For 12 films that contain titanium, the density of states near the Fermi level and work function were calculated with BLYP. The calculations were run in SIESTA, and the results are collected in the table. All structures had been relaxed beforehand, with PBEsol.

| crystal | crystal structure | film | DOS within 0.2 eV of the Fermi level (states/eV per atom) | work function (eV) |
|---|---|---|---|---|
| TiFeSb(110) | half-Heusler | 4.2 Å | 0.784 | 3.5 |
| Ti4C3N(11-20) | R-3m | 6.0 Å | 0.467 | 3.0 |
| ZrTi4N5(100) | C2/m | 8.8 Å | 0.433 | 3.2 |
| HfTi2CN2(010) | Imm2 | 6.5 Å | 0.350 | 2.5 |
| TiTaCN(11-20) | R3m | 6.1 Å | 0.445 | 3.2 |
| TiGe2(100) | Fddd | 3.7 Å | 0.655 | 3.5 |
| TiCu2Au(110) | P4/mmm | 8.9 Å | 0.859 | 3.8 |
| HfTiSi4(010) | Amm2 | 3.6 Å | 0.973 | 3.8 |
| TiSi(100) | Cmmm | 10.9 Å | 0.628 | 3.2 |
| ZrTiN2(110) | P4/mmm | 4.4 Å | 0.525 | 1.7 |
| TiSi2(010) | Fddd | 10.2 Å | 0.570 | 4.1 |
| TiTaSi4(010) | Amm2 | 3.5 Å | 0.950 | 4.1 |

Among the listed crystals, the density of states near the Fermi level is highest for HfTiSi4(010), at 0.973 states/eV per atom, and lowest for HfTi2CN2(010), at 0.350 states/eV per atom. In general, the density of states near the Fermi level is higher where the work function is larger.

ZrTi4N5(100) and ZrTiN2(110) go against this. Although the work function of ZrTi4N5(100) (3.2 eV) is larger than that of ZrTiN2(110) (1.7 eV), a lower density of states near the Fermi level is obtained for ZrTi4N5(100): 0.433 states/eV per atom against 0.525 states/eV per atom. Likewise, TiSi2(010) is found to have a larger work function than TiFeSb(110) (4.1 eV and 3.5 eV, respectively), yet a density of states near the Fermi level that is lower (0.570 states/eV per atom and 0.784 states/eV per atom). The mean density of states near the Fermi level is 0.444 states/eV per atom for the 5 crystals that contain nitrogen and 0.774 states/eV per atom for all others.